Calculations with PBEsol in the unnamed plane-wave code have now been completed for 14 crystals of space group Amm2, and the table presents the resulting estimated Vickers hardness and longitudinal speed of sound.

\begin{tabular}{lrr}
\hline
crystal & estimated Vickers hardness (GPa) & longitudinal speed of sound (km/s) \\
\hline
AlInB2P4 & 9.59 & 7.32 \\
Al4AsP3 & 6.66 & 7.22 \\
Al4As3P & 6.20 & 6.20 \\
Al2Ga2SbP3 & 6.34 & 5.84 \\
Al10GaInAs12 & 5.83 & 5.50 \\
GaIn3P4 & 5.38 & 5.03 \\
Al2Ga2SbAs3 & 5.50 & 4.94 \\
In4AsP3 & 4.65 & 4.58 \\
GaIn3As2P2 & 4.78 & 4.53 \\
Al2In2SbAs3 & 4.41 & 4.47 \\
GaIn3As3P & 4.54 & 4.34 \\
GaIn3As4 & 4.32 & 4.17 \\
AlGa2InSb4 & 4.02 & 4.00 \\
GaIn3SbAs3 & 3.87 & 3.95 \\
\hline
\end{tabular}

Where the estimated Vickers hardness is higher, the longitudinal speed of sound is usually higher too. This does not hold for Al2Ga2SbP3 and Al4As3P. The estimated Vickers hardness is 6.34 GPa for Al2Ga2SbP3 and 6.20 GPa for Al4As3P, while the longitudinal speed of sound is 5.84 km/s and 6.20 km/s, so the longitudinal speed of sound of Al2Ga2SbP3 is lower. Among all entries, the longitudinal speed of sound is highest for AlInB2P4, with 7.32 km/s, and lowest for GaIn3SbAs3, with 3.95 km/s. The 10 crystals that contain indium have a mean longitudinal speed of sound of 4.79 km/s, compared with 6.05 km/s for the others.